Maximum gap near the Fermi level, outward shift of the neighbours and maximum shift of a host atom in a set of barium vacancies

Listed here are 6 barium vacancies together with their maximum gap near the Fermi level, outward shift of the neighbours and maximum shift of a host atom. The values come from PBEsol calculations run in GPAW.

```
crystal  crystal structure                                                                  defect  max. gap near the Fermi level (eV)  mean outward shift of neighbours (Å)  max. shift of a host atom (Å)
BaBr2                 Pnma                                            Ba vacancy, cell of 23 atoms                               2.309                                  −0.1                           1.74
BaLi4P2           I4_1/amd                                            Ba vacancy, cell of 27 atoms                               1.091                                   0.0                           0.29
BaSrPI                 R3m                                            Ba vacancy, cell of 27 atoms                               1.249                                   0.1                           0.14
BaSe                I4/mmm  Ba vacancy, −0.75% biaxial strain in the (001) plane, cell of 31 atoms                               1.956                                   0.1                           0.14
BaI2                 P-62m                              Ba vacancy (site 1 of 2), cell of 26 atoms                               2.707                                   0.0                           0.28
BaClF               P4/nmm                                            Ba vacancy, cell of 23 atoms                               5.854                                   0.2                           0.23
```

As a rule, the maximum shift of a host atom is smaller where the outward shift of the neighbours is larger, though the trend is not strict. The trend does not hold for the Ba vacancy in BaClF and the Ba vacancy in BaSrPI. Although the Ba vacancy in BaClF has a larger outward shift of the neighbours (0.2 Å versus 0.1 Å), its maximum shift of a host atom is larger, at 0.23 Å compared with 0.14 Å.